## Surface energy, ionisation energy and minimum direct gap of films with (11-20) faces that contain sulfur

For each of 9 films with (11-20) faces that contain sulfur, the following table gives the surface energy, ionisation energy and minimum direct gap as calculated with PBEsol in Quantum ESPRESSO 7.5.

```
crystal            crystal structure    film  surface energy (J/m²)  ionisation energy (eV)  minimum direct gap (eV)
MgZn2CdS4(11-20)                 R3m   3.9 Å                   0.40                   6.230                    2.761
MgZn3Se2S2(11-20)               P3m1   5.9 Å                   0.42                   6.010                    2.538
MgCd2S3(11-20)                  P3m1   6.1 Å                   0.52                   5.996                    2.149
Cd2SeS(11-20)                   P3m1   8.4 Å                   0.33                   5.970                    1.689
Cd4HgS5(11-20)                   R3m   8.3 Å                   0.38                   5.869                    1.371
ZnHgSeS(11-20)                   R3m  12.2 Å                   0.30                   5.635                    0.903
MgCd3Te2S2(11-20)                R3m   6.5 Å                   0.33                   5.587                    1.682
CdHgSeS(11-20)                   R3m   6.4 Å                   0.31                   5.557                    1.084
InCuSeS(11-20)                  P3m1   6.0 Å                   0.35                   5.091                    0.739
```

There is a general tendency for the minimum direct gap to be larger where the ionisation energy is higher. An exception is Cd4HgS5(11-20): its ionisation energy (5.869 eV) is higher than that of MgCd3Te2S2(11-20) (5.587 eV), yet its minimum direct gap, 1.371 eV, is smaller than that of MgCd3Te2S2(11-20) (1.682 eV).

Of all entries, InCuSeS(11-20) has the smallest minimum direct gap at 0.739 eV, whereas MgZn2CdS4(11-20) reaches 2.761 eV, the largest minimum direct gap listed. A similar ionisation energy does not guarantee a similar minimum direct gap: MgZn3Se2S2(11-20) and Cd2SeS(11-20) have 6.010 eV and 5.970 eV, respectively, but 2.538 eV and 1.689 eV.